**Results for crystals of space group P6_3/mmc: band gaps**

Listed below are the band gaps of 8 crystals of space group P6_3/mmc. The numbers come from calculations with SCAN as the method and VASP as the code. The geometries come from a prior relaxation with PBE+D3(BJ), a method other than the one used for the properties. The mean atomic mass is given for reference and is obtained from the formula alone.

```
crystal  mean atomic mass (u)  band gap (eV)
ZnO                        41           0.99
NbS2                       52           0.00
MoS2                       53           0.88
PdS2                       57           0.00
TaS2                       82           0.00
WS2                        83           1.02
MoSe2                      85           0.85
BiSe2                     122           0.00
```

The band gap and the mean atomic mass show no clear relation in this table.